# Films with (11-20) faces: ionisation energy and minimum direct gap

The table lists the ionisation energy and minimum direct gap of 10 films with (11-20) faces. All values were calculated with r2SCAN+D4 in VASP. Relaxation of the structures was done separately, with PBEsol.

```
crystal            crystal structure                    film  ionisation energy (eV)  minimum direct gap (eV)
CaLi4MgSi2(11-20)                R3m                  11.2 Å                     3.7                    0.376
BaAg2S2(11-20)                 P-3m1                   8.6 Å                     4.1                    1.520
B10Sb2P3N5(11-20)                  –  7 Å, Sb at the surface                     4.6                    1.114
GaIn2SbAs2(11-20)               P3m1                   6.5 Å                     5.0                    0.700
B2PN(11-20)                        –   7 Å, P at the surface                     5.1                    1.119
InAlSb2(11-20)                  P3m1                   6.7 Å                     5.2                    1.124
GaInN2(11-20)                   P3m1                   5.0 Å                     5.5                    0.920
Al3InN4(11-20)                  P3m1                   8.0 Å                     5.5                    1.776
Al2AsP(11-20)                    R3m                   9.9 Å                     5.8                    1.535
LiGaO2(11-20)                   R-3m                   8.7 Å                     6.2                    3.209
```

As a rule, a higher ionisation energy comes with a larger minimum direct gap here, with some exceptions. Compare GaInN2(11-20) and BaAg2S2(11-20). The ionisation energy is 5.5 eV for GaInN2(11-20) and 4.1 eV for BaAg2S2(11-20), so GaInN2(11-20) has the higher ionisation energy. Still, its minimum direct gap of 0.920 eV is smaller than the 1.520 eV of BaAg2S2(11-20).